The following table brings together 12 crystals of space group Cmmm that contain nitrogen, with Young's modulus, lattice parameter c, density of states near the Fermi level and lattice parameter b for each, as calculated with PBEsol in the unnamed program.

```json
[
  {"crystal": "Ti2NbVN4", "Young's modulus (GPa)": 465.1, "c (Å)": 2.988, "DOS within 0.2 eV of the Fermi level (states/eV per atom)": 0.49, "b (Å)": 8.447},
  {"crystal": "Ti2TaNbN4", "Young's modulus (GPa)": 463.4, "c (Å)": 3.046, "DOS within 0.2 eV of the Fermi level (states/eV per atom)": 0.42, "b (Å)": 8.594},
  {"crystal": "Hf3MoN4", "Young's modulus (GPa)": 434.0, "c (Å)": 3.165, "DOS within 0.2 eV of the Fermi level (states/eV per atom)": 0.27, "b (Å)": 8.912},
  {"crystal": "Hf3TiN4", "Young's modulus (GPa)": 428.2, "c (Å)": 3.148, "DOS within 0.2 eV of the Fermi level (states/eV per atom)": 0.37, "b (Å)": 8.881},
  {"crystal": "Hf3NbN4", "Young's modulus (GPa)": 428.0, "c (Å)": 3.159, "DOS within 0.2 eV of the Fermi level (states/eV per atom)": 0.36, "b (Å)": 8.950},
  {"crystal": "ZrHf2NbN4", "Young's modulus (GPa)": 416.6, "c (Å)": 3.169, "DOS within 0.2 eV of the Fermi level (states/eV per atom)": 0.36, "b (Å)": 8.973},
  {"crystal": "ZrHf3N4", "Young's modulus (GPa)": 409.7, "c (Å)": 3.192, "DOS within 0.2 eV of the Fermi level (states/eV per atom)": 0.32, "b (Å)": 9.032},
  {"crystal": "Ti2NbMoN4", "Young's modulus (GPa)": 399.9, "c (Å)": 3.038, "DOS within 0.2 eV of the Fermi level (states/eV per atom)": 0.49, "b (Å)": 8.539},
  {"crystal": "Y3TiN4", "Young's modulus (GPa)": 340.5, "c (Å)": 3.311, "DOS within 0.2 eV of the Fermi level (states/eV per atom)": 0.19, "b (Å)": 9.343},
  {"crystal": "ZrTiN", "Young's modulus (GPa)": 290.1, "c (Å)": 3.143, "DOS within 0.2 eV of the Fermi level (states/eV per atom)": 0.54, "b (Å)": 7.610},
  {"crystal": "HfTi2N", "Young's modulus (GPa)": 242.3, "c (Å)": 3.028, "DOS within 0.2 eV of the Fermi level (states/eV per atom)": 0.41, "b (Å)": 8.390},
  {"crystal": "ZrHf2N", "Young's modulus (GPa)": 186.2, "c (Å)": 3.179, "DOS within 0.2 eV of the Fermi level (states/eV per atom)": 0.45, "b (Å)": 9.042}
]
```

As a rule, crystals with a larger lattice parameter c here have a lower density of states near the Fermi level, though the pattern is not without exceptions. ZrTiN and HfTi2N go against the tendency: ZrTiN has the larger lattice parameter c of the two (3.143 Å against 3.028 Å), while its density of states near the Fermi level is higher (0.54 states/eV per atom against 0.41 states/eV per atom). The same kind of departure appears for ZrHf2N and Hf3TiN4. Here ZrHf2N is the crystal with the larger lattice parameter c, at 3.179 Å rather than 3.148 Å, but its density of states near the Fermi level, 0.45 states/eV per atom, is higher than the 0.37 states/eV per atom of Hf3TiN4. At one end of the range stands ZrTiN, whose density of states near the Fermi level of 0.54 states/eV per atom is the highest here. At the other end is Y3TiN4, with 0.19 states/eV per atom.